Crystals of space group P-3m1: basal-plane phonon-limited resistivity at 300 K and mean nearest-neighbour distance

For 9 crystals of space group P-3m1, the basal-plane phonon-limited resistivity at 300 K and mean nearest-neighbour distance given below were calculated at the PBEsol level using the unnamed code.

<table>
<tr><th>crystal</th><th>basal-plane phonon-limited resistivity at 300 K (μΩ cm)</th><th>mean nearest-neighbour distance (Å)</th></tr>
<tr><td>RhRu</td><td>8</td><td>2.61</td></tr>
<tr><td>HfTi2C3</td><td>15</td><td>2.19</td></tr>
<tr><td>TiAlWC</td><td>13</td><td>2.27</td></tr>
<tr><td>ZrNb2C3</td><td>23</td><td>2.25</td></tr>
<tr><td>CuAgGe2</td><td>14</td><td>2.51</td></tr>
<tr><td>In3Pd2</td><td>8</td><td>2.74</td></tr>
<tr><td>ZrHf2C3</td><td>15</td><td>2.31</td></tr>
<tr><td>In3Ni2</td><td>6</td><td>2.61</td></tr>
<tr><td>In3Pt2</td><td>8</td><td>2.73</td></tr>
</table>

The basal-plane phonon-limited resistivity at 300 K ranges from 6 μΩ cm for In3Ni2 to 23 μΩ cm for ZrNb2C3. Crystals with a higher basal-plane phonon-limited resistivity at 300 K tend to have a smaller mean nearest-neighbour distance. The tendency does not hold for In3Pd2 and In3Ni2. Although In3Pd2 has a higher basal-plane phonon-limited resistivity at 300 K (8 μΩ cm, against 6 μΩ cm for In3Ni2), its mean nearest-neighbour distance of 2.74 Å is larger than the 2.61 Å of In3Ni2. A mean basal-plane phonon-limited resistivity at 300 K of 16 μΩ cm is found for the 4 entries that contain carbon, as against 9 μΩ cm for the others.